# Crystals of space group R-3m that contain nitrogen: heat capacity at 300 K and lattice parameter a

Here are 9 crystals of space group R-3m that contain nitrogen. The columns show heat capacity at 300 K and lattice parameter a. These are calculated values. The method is PBEsol, and the program is VASP.

| crystal | isobaric heat capacity at 300 K (J/(K·mol of atoms)) | a (Å) |
|---|---|---|
| GaAlN2 | 18.4 | 2.925 |
| Zr2CN | 19.5 | 3.264 |
| Y2ScAlN4 | 20.0 | 3.252 |
| NaTaN2 | 20.0 | 3.111 |
| ZrHfN2 | 20.0 | 3.192 |
| YSc2InN4 | 20.4 | 3.279 |
| ScGaIn2N4 | 21.0 | 3.198 |
| Sr2N | 23.5 | 3.798 |
| Sr2NCl | 23.7 | 3.853 |

Among these crystals, Sr2NCl has the highest heat capacity at 300 K. GaAlN2 has the lowest one. The lattice parameter a and the heat capacity at 300 K tend to rise together. A larger lattice parameter a usually comes with a higher heat capacity at 300 K. Some crystals may not follow. An exception is Zr2CN compared with NaTaN2. Its lattice parameter a is larger: 3.264 Å versus 3.111 Å. Its heat capacity at 300 K is lower: 19.5 J/(K·mol of atoms) versus 20.0 J/(K·mol of atoms).